This table gives the densities of states near the Fermi level of 6 crystals of space group I4/mmm that contain gallium. The values are results of calculations with WC in FLEUR. The crystal structures had been relaxed beforehand with PBEsol. The mean atomic mass is not a result of the calculations. It follows directly from the formula.

```
crystal	mean atomic mass (u)	DOS within 0.2 eV of the Fermi level (states/eV per atom)
NaGa2	54.1	0.28
TiGa3	64.3	0.36
NbGa3	75.5	0.16
CeGa2Ni2	79.4	1.55
SrGa2Cd2	90.4	0.35
TaGa3	97.5	0.19
```

The table gives no sign of a clear link between the mean atomic mass and the density of states near the Fermi level. Among these crystals, the density of states near the Fermi level of CeGa2Ni2 is highest, namely 1.55 states/eV per atom. That of NbGa3 is lowest, namely 0.16 states/eV per atom.